Table of minimum optical phonon frequency, maximum zone-centre phonon frequency without LO shift and basal-plane Drude plasma energy for crystals of three elements

For 16 crystals of three elements, the minimum optical phonon frequency, maximum zone-centre phonon frequency without LO shift and basal-plane Drude plasma energy given here come from PBEsol calculations run in the unnamed plane-wave code.

| crystal | structure | min. optical phonon at Γ (cm⁻¹) | max. phonon at Γ, no LO shift (cm⁻¹) | basal-plane Drude plasma energy (eV) |
|---|---|---|---|---|
| Ti2GaN | R3m | 121.70 | 616 | 3.99 |
| TiMoN | R3m | 202.57 | 601 | 4.33 |
| Zr2CN | P4/mmm | 215.76 | 521 | 5.95 |
| ZrWN | P4/nmm | 24.28 | 451 | 4.51 |
| Y2Sc2O | P4/mmm | 128.58 | 428 | 3.45 |
| PtIrSi2 | P4/mmm | 31.82 | 384 | 6.92 |
| NbAl2Ru | I-4m2 | 139.21 | 361 | 2.78 |
| Ti3Rh2Mo | P4/mmm | 89.07 | 306 | 4.02 |
| TiNbRu2 | P4/mmm | 142.17 | 297 | 5.20 |
| Sc3AlCu2 | P4/mmm | 99.21 | 291 | 4.10 |
| TiTaMo2 | P4mm | 122.98 | 281 | 6.87 |
| Ta2NbMo3 | P4/mmm | 73.09 | 256 | 8.11 |
| In2Ni3Au | P6/mmm | 28.93 | 247 | 4.33 |
| NiAgIr2 | P4/mmm | 110.69 | 239 | 7.18 |
| Ta2CuIr | I4/mmm | 103.72 | 212 | 5.72 |
| SrSn2Sb2 | P-3m1 | 35.07 | 128 | 3.68 |

Sorting by basal-plane Drude plasma energy does not bring the maximum zone-centre phonon frequencies without LO shift into any clear order. The 3 crystals that contain tantalum have a mean basal-plane Drude plasma energy of 6.90 eV, the others one of 4.65 eV. A close basal-plane Drude plasma energy, 3.99 eV against 4.02 eV, does not give Ti2GaN and Ti3Rh2Mo a close maximum zone-centre phonon frequency without LO shift, which is 616 cm⁻¹ against 306 cm⁻¹.